### Calculated elastic constant C11 and lattice parameter c for crystals of space group I-42m that contain sulfur

This entry holds the elastic constant C11 and lattice parameter c of 12 crystals of space group I-42m that contain sulfur, as calculated with SevenNet-0 in SevenNet.

| crystal | C11 (GPa) | c (Å) |
|---|---|---|
| ZrHf2TiS8 | 171.00 | 12.676 |
| Zn2InAgS4 | 74.88 | 11.353 |
| ZnCu2PbS4 | 77.83 | 10.875 |
| ZnAg2GeS4 | 63.66 | 12.108 |
| HfZnCu2S4 | 84.03 | 10.789 |
| Zn2GaAgS4 | 86.32 | 10.805 |
| Zr3HfS8 | 199.16 | 12.740 |
| ZnAg2SiS4 | 61.81 | 12.024 |
| Mg2GaCuS4 | 81.52 | 10.984 |
| Mg2GaAgS4 | 68.99 | 10.933 |
| ZnAg2PbS4 | 62.75 | 11.749 |
| Li2CdSnS4 | 49.85 | 11.342 |

Of all entries, Zr3HfS8 shows the highest elastic constant C11 (199.16 GPa) and Li2CdSnS4 the lowest (49.85 GPa). Sorting by elastic constant C11 does not bring the lattice parameters c into any recognisable order.

Calculations of this kind do not show whether all of these crystals can be made. Some of them exist only on paper.